Crystals of space group P-4m2 that contain tungsten: maximum zone-centre phonon frequency without LO shift and lattice parameter c

This table gives the maximum zone-centre phonon frequency without LO shift and lattice parameter c of 8 crystals of space group P-4m2 that contain tungsten as calculated with PBEsol in the unnamed code.

```
crystal	max. phonon at Γ, no LO shift (cm⁻¹)	c (Å)
TiAl2W5	353.59	4.90
WGeC2	667.38	4.84
TaW7	262.46	5.06
Al2WMo5	354.94	4.95
TaAl2W5	345.86	4.97
Al2W5Mo	356.30	4.93
NbAl2W5	347.76	4.96
VWC2	716.25	4.56
```

The highest maximum zone-centre phonon frequency without LO shift in this set belongs to VWC2 (716.25 cm⁻¹) and the lowest to TaW7 (262.46 cm⁻¹). Crystals with a higher maximum zone-centre phonon frequency without LO shift tend to have a smaller lattice parameter c.

The maximum zone-centre phonon frequency without LO shift of Al2WMo5 is higher than that of TiAl2W5, 354.94 cm⁻¹ compared with 353.59 cm⁻¹, and still its lattice parameter c is larger: 4.95 Å for Al2WMo5, 4.90 Å for TiAl2W5. Averaged over the 5 crystals that contain aluminium, the maximum zone-centre phonon frequency without LO shift is 351.69 cm⁻¹, and over the remaining ones it is 548.70 cm⁻¹.